Calculated gap between filled and empty levels, change in volume per atom and distance to the site's neighbours for point defects in crystals that contain oxygen

The unnamed code was used to calculate gap between filled and empty levels, change in volume per atom and distance to the site's neighbours at the r2SCAN+rVV10 level for 10 point defects in crystals that contain oxygen, and the table reports the values obtained.

| crystal | crystal structure | defect | gap between filled and empty levels (eV) | change in volume (%) | mean distance to neighbours (Å) |
|---|---|---|---|---|---|
| K3TaO8 | I-42m | Rb-doped, cell of 24 atoms | 3.959 | 1.78 | 2.7438 |
| MoO3 | P2_1/m | 12.5% Bi | 1.204 | 1.42 | 2.0427 |
| BaZr2SnO6 | Pmm2 | Bi-doped, cell of 40 atoms | 0.737 | 0.49 | 2.4731 |
| SrWO4 | I4_1/amd | 25% V | 0.268 | -1.04 | 1.7084 |
| GeO2 | P3_121 | P-doped, cell of 27 atoms | 0.000 | 0.21 | 1.5451 |
| WO3 | P6/mmm | 11.1% Mn | 0.000 | -1.17 | 1.8455 |
| NiO | rock salt | 6.25% Au | 0.000 | 2.71 | 2.2853 |
| MgZnO2 | R3m | 14.3% Al | 0.000 | 0.10 | 1.7914 |
| PbO2 | Pbcn | In-doped, cell of 24 atoms | 0.000 | 0.44 | 2.1556 |
| BiFeO3 | R3c | Sb-doped, cell of 40 atoms | 0.000 | 2.24 | 1.9906 |

The data show a tendency for a larger change in volume per atom to go with a larger distance to the site's neighbours. The tendency does not hold for P-doped GeO2 compared with WO3 with 11.1% Mn. Although the change in volume per atom of P-doped GeO2 is larger (0.21 % against -1.17 %), its distance to the site's neighbours, 1.5451 Å, is smaller than the 1.8455 Å of WO3 with 11.1% Mn.

Another exception occurs for Sb-doped BiFeO3 relative to Bi-doped BaZr2SnO6. Change in volume per atom: 2.24 % for Sb-doped BiFeO3, 0.49 % for Bi-doped BaZr2SnO6, so the change in volume per atom of Sb-doped BiFeO3 is larger. Distance to the site's neighbours: 1.9906 Å for Sb-doped BiFeO3, 2.4731 Å for Bi-doped BaZr2SnO6, so the distance to the site's neighbours of Sb-doped BiFeO3 is smaller. The largest distance to the site's neighbours in the table belongs to Rb-doped K3TaO8 (2.7438 Å), the smallest to P-doped GeO2 (1.5451 Å).